Crystals that contain oxygen: calculated band gaps

This table reports calculated band gaps for 16 crystals that contain oxygen. The calculations used LDA+U in SIESTA 5.4.2. Geometries were taken from a prior relaxation with PBE. The mean atomic mass requires no calculation, since it is fixed by the chemical formula.

```
crystal     structure  band gap (eV)  mean atomic mass (u)
K2TiWO6           R3m          2.116                    41
Ba2ZrTiO6        Amm2          2.879                    51
HfO2           Pca2_1          4.130                    70
Ba2ZrTiO6      P4/mmm          2.053                    51
TiSi2O6            C2          4.389                    22
TiO2             Pbcn          2.824                    27
CaHfTiPbO6        I-4          2.885                    57
HfTi2GeO8        P2/m          1.764                    40
MnFeC2O6          R-3          0.000                    23
Ba2TiSnO6      P4/mmm          1.468                    54
TaAsO4           Cmcm          1.708                    53
TiAg2WO6           R3          1.769                    54
TiZnO3         Pna2_1          3.277                    32
BaSrTi2O6       Fm-3m          1.959                    42
ZrTiPb2O6      P4/mmm          2.091                    65
PbTiO3         I4/mcm          1.934                    61
```

TiSi2O6 has the largest band gap in the table (4.389 eV), and MnFeC2O6 the smallest band gap (0.000 eV). Sorting the crystals by mean atomic mass does not produce any clear ordering in band gap.